**Crystals of three elements and their calculated density, formation energy and volume per atom**

Using CP2K 2026.2 at the rev-vdW-DF2 level, the density, formation energy and volume per atom were computed for 9 crystals of three elements, and the table below reports them. The mean atomic mass listed here is derived from the formula, not computed by the workflow.

```
crystal,structure,density (g/cm³),formation energy (eV/atom),mean atomic mass (u),volume per atom (Å³)
Sn2TeSe,Pmc2_1,5.850,-0.3575,111.0,31.5
TaSiSb,P4/nmm,9.809,-0.2338,110.3,18.7
RhIrMo6,Pm-3,11.802,-0.0297,108.9,15.3
Ta3Si2Ge4,C222,10.303,-0.2437,98.8,15.9
ZnSnAs2,I-42d,5.236,-0.1448,83.5,26.5
Ge2TeS,P4/mmm,5.187,-0.1726,76.2,24.4
Hf2Ru5N7,C2/m,11.096,-0.2810,68.6,10.3
GaInN2,R3m,6.324,-0.2299,53.1,14.0
Nb3MoS8,Cm,4.593,-1.1893,52.6,19.0
```

Across the table, crystals with a larger volume per atom mostly have a lower density, although the link is not strict. Not every pair fits the tendency. The volume per atom of Sn2TeSe (31.5 Å³) is larger than that of Nb3MoS8 (19.0 Å³), but the density of Sn2TeSe, 5.850 g/cm³, is higher than the 4.593 g/cm³ found for Nb3MoS8. The atoms of Sn2TeSe take up more room than those of Nb3MoS8, yet Sn2TeSe is denser. The reason lies in their mass, since the mean atomic mass is 111.0 u for Sn2TeSe and only 52.6 u for Nb3MoS8, and density follows from mass divided by volume per atom. The largest volume per atom in this set belongs to Sn2TeSe (31.5 Å³), and the smallest volume per atom belongs to Hf2Ru5N7 (10.3 Å³).